Below are calculated degree of spin polarisation near the Fermi level, formation energy and Fermi velocity for 7 crystals that contain erbium. The method throughout is PBEsol, and the code is VASP.

```
crystal     structure  degree of spin polarisation (%)  formation energy (eV/atom)  mean Fermi velocity (×10⁵ m/s)
ErAuSn   half-Heusler                             89.9                      -0.845                            0.71
ErCuSn   half-Heusler                             90.5                      -0.565                            0.70
ErYInCd         F-43m                             64.7                      -0.502                            1.33
ErTlSe2          R-3m                             75.2                      -1.294                            0.91
ErTa          WC type                             68.0                       0.419                            1.09
ErSc          WC type                             72.1                       0.050                            0.71
ErV           WC type                             60.3                       0.629                            0.94
```

There is a rough trend in the table: a higher degree of spin polarisation near the Fermi level mostly comes with a lower Fermi velocity. For ErYInCd and ErV the rule breaks down. The degree of spin polarisation near the Fermi level is 64.7 % for ErYInCd and 60.3 % for ErV, while the Fermi velocity is 1.33 ×10⁵ m/s for ErYInCd and 0.94 ×10⁵ m/s for ErV, so the Fermi velocity of ErYInCd is higher. The highest degree of spin polarisation near the Fermi level belongs to ErCuSn, with 90.5 %, and the lowest degree of spin polarisation near the Fermi level to ErV, with 60.3 %.